The table lists the electron affinity and minimum direct gap of 12 single layers, calculated with HSE06@PBE in GPAW. Before the property calculations, each structure was relaxed with PBE.

| crystal | electron affinity (eV) | minimum direct gap (eV) |
|---|---|---|
| MoO3 | 6.10 | 4.4 |
| SnO2 | 5.56 | 4.6 |
| HfS2 | 4.73 | 3.2 |
| GaGeBiSe4 | 4.61 | 1.1 |
| HfSe2 | 4.58 | 2.5 |
| In2NCl | 4.39 | 1.7 |
| Mg2GeSe6S | 4.36 | 2.2 |
| AlInCdSe4 | 4.33 | 1.2 |
| Ge2BrN | 3.92 | 1.7 |
| CdCl2 | 3.83 | 5.2 |
| PbI2 | 3.74 | 3.5 |
| PbSe | 3.10 | 1.7 |

Knowing the electron affinity of a crystal here says little about its minimum direct gap. Values of electron affinity range from 3.10 eV for PbSe to 6.10 eV for MoO3.